**Crystals that contain zinc: calculated density of states near the Fermi level and mean nearest-neighbour distance**

The density of states near the Fermi level and mean nearest-neighbour distance of 11 crystals that contain zinc are listed below. They were computed with SIESTA 5.4.2, using BLYP.

| crystal | structure | DOS within 0.2 eV of the Fermi level (states/eV per atom) | mean nearest-neighbour distance (Å) |
|---|---|---|---|
| ZnCu | Pmma | 0.25 | 2.59 |
| MgZn | Pmma | 0.30 | 2.84 |
| Mg3ZnN | Pm-3m | 0.34 | 2.34 |
| Ca2ZnPt | Amm2 | 0.56 | 2.88 |
| Y2ZnPt | P4/mmm | 0.62 | 3.07 |
| BaZn | CsCl type | 0.67 | 3.52 |
| La2ZnRh | P4/mmm | 0.91 | 3.21 |
| La2ZnPt | P4/mmm | 0.95 | 3.25 |
| La2ZnAu | P4/mmm | 0.97 | 3.31 |
| La2ZnPd | P4/mmm | 1.06 | 3.27 |
| La2ZnAg | P4/mmm | 1.11 | 3.32 |

Crystals with a larger mean nearest-neighbour distance mostly have a higher density of states near the Fermi level as well. There are exceptions. BaZn does not fit the pattern when set beside La2ZnPd. Its mean nearest-neighbour distance is larger (3.52 Å against 3.27 Å). Its density of states near the Fermi level is lower (0.67 states/eV per atom against 1.06 states/eV per atom).

The density of states near the Fermi level averages 1.00 states/eV per atom over the 5 crystals that contain lanthanum. Over the rest it averages 0.46 states/eV per atom. At the top of the range in density of states near the Fermi level stands La2ZnAg, with 1.11 states/eV per atom. At the bottom stands ZnCu, with 0.25 states/eV per atom.